Computed degree of spin polarisation near the Fermi level, net spin moment per atom and density of states near the Fermi level of crystals that contain bismuth

For 6 crystals that contain bismuth, the degree of spin polarisation near the Fermi level, net spin moment per atom and density of states near the Fermi level were calculated with revTPSS using VASP, and the results are collected in the table. All structures used here had first been relaxed with PBE. The mean atomic mass was derived from the formula of each crystal rather than calculated.

```
crystal	mean atomic mass (u)	degree of spin polarisation (%)	net moment per atom (μB)	DOS within 0.2 eV of the Fermi level (states/eV per atom)
ErBi (rock salt)	188.12	95.7	1.349	8.48
SmCuBiO4 (I4mm)	69.55	86.1	0.691	0.69
FeRuBi2O6 (Cm)	67.09	80.9	0.585	0.44
LaRu2BiO6 (R3)	64.60	84.3	0.204	0.56
VSi2BiS2 (P4mm)	63.37	35.0	0.189	0.33
VBiN2F2 (Cmmm)	54.32	3.1	0.194	0.26
```

The highest degree of spin polarisation near the Fermi level in the table was found for ErBi (95.7 %), the lowest degree of spin polarisation near the Fermi level for VBiN2F2 (3.1 %). Sorted by density of states near the Fermi level, the crystals stood in exactly the same order as when sorted by degree of spin polarisation near the Fermi level, without exception. The 3 crystals that contain oxygen had a mean degree of spin polarisation near the Fermi level of 83.8 %, against 44.6 % for the remaining crystals.